## Crystals that contain tin: mean nearest-neighbour distance, bulk modulus, effective hole mass and formation energy

The table below collects the mean nearest-neighbour distance, bulk modulus, effective hole mass and formation energy of 6 crystals that contain tin, all of them calculated with PBE in SIESTA.

<table>
<tr><th>crystal</th><th>structure</th><th>mean nearest-neighbour distance (Å)</th><th>bulk modulus (GPa)</th><th>hole mass (mₑ)</th><th>formation energy (eV/atom)</th></tr>
<tr><td>ZrSn3C4</td><td>P-43m</td><td>2.21</td><td>119.89</td><td>0.718</td><td>0.5995</td></tr>
<tr><td>Ti2SnPbO6</td><td>R-3</td><td>2.01</td><td>91.97</td><td>1.984</td><td>-2.2141</td></tr>
<tr><td>Mg2SiSnO6</td><td>R3</td><td>1.91</td><td>147.94</td><td>2.132</td><td>-2.3296</td></tr>
<tr><td>Na2Sn2O3</td><td>R-3m</td><td>2.31</td><td>33.73</td><td>0.254</td><td>-1.3031</td></tr>
<tr><td>HfSi2SnO8</td><td>I-4m2</td><td>1.73</td><td>194.82</td><td>2.246</td><td>-2.5377</td></tr>
<tr><td>Na2MoSnO6</td><td>R-3</td><td>2.04</td><td>126.65</td><td>3.457</td><td>-1.7953</td></tr>
</table>

The highest bulk modulus in the table belongs to HfSi2SnO8 and the lowest to Na2Sn2O3, the two values being 194.82 GPa and 33.73 GPa. The bulk modulus and the mean nearest-neighbour distance tend to run in opposite directions: where the bulk modulus is higher, the mean nearest-neighbour distance is mostly smaller. Compare ZrSn3C4 and Ti2SnPbO6. Although the bulk modulus of ZrSn3C4 is higher (119.89 GPa against 91.97 GPa), its mean nearest-neighbour distance (2.21 Å) is larger than the 2.01 Å of Ti2SnPbO6.